Using SIESTA, the band gap, mean nearest-neighbour distance, effective electron mass and formation energy of 14 crystals that contain fluorine were calculated with WC. The results are tabulated below.

| crystal | band gap (eV) | mean nearest-neighbour distance (Å) | electron mass (mₑ) | formation energy (eV/atom) |
|---|---|---|---|---|
| SrHfO2F2 (R3m) | 4.611 | 2.1675 | 1.753 | -3.726 |
| CaHfO2F2 (R3m) | 4.535 | 2.1441 | 1.610 | -3.767 |
| Ca2Cl3F (Pmn2_1) | 4.742 | 2.5382 | 0.949 | -3.051 |
| BaCa3Cl4F4 (I4mm) | 5.629 | 2.5771 | 0.682 | -3.353 |
| Al2InF9 (P-3m1) | 5.028 | 1.8417 | 0.627 | -3.173 |
| Ba3CaCl4F4 (I4mm) | 5.585 | 2.6733 | 0.617 | -3.432 |
| Li2LuYF8 (I-4) | 7.565 | 1.9648 | 0.577 | -3.873 |
| K4LiF5 (R-3m) | 6.180 | 2.5297 | 0.558 | -2.813 |
| ScCuNF (P3m1) | 0.860 | 1.9498 | 0.536 | -1.577 |
| BaSrF4 (P4/mmm) | 6.677 | 2.5562 | 0.516 | -4.064 |
| AlCuNF (P3m1) | 0.871 | 1.8577 | 0.454 | -1.385 |
| Ag5Cl4F (I4/mmm) | 0.341 | 2.4895 | 0.290 | -0.599 |
| Ga4N3F3 (Cm) | 0.544 | 1.9554 | 0.163 | -1.330 |
| Ga4As3F3 (Cm) | 0.666 | 2.1427 | 0.066 | -1.210 |

Where the formation energy is higher, the effective electron mass is usually smaller. One exception is given by Ca2Cl3F and BaSrF4, with values of formation energy of -3.051 eV/atom and -4.064 eV/atom and values of effective electron mass of 0.949 mₑ and 0.516 mₑ. Here the crystal with the higher formation energy, Ca2Cl3F, has the larger effective electron mass. Of the listed crystals, SrHfO2F2 has the largest effective electron mass, at 1.753 mₑ, and Ga4As3F3 the smallest, at 0.066 mₑ. With WC, band gaps are usually obtained smaller than measured.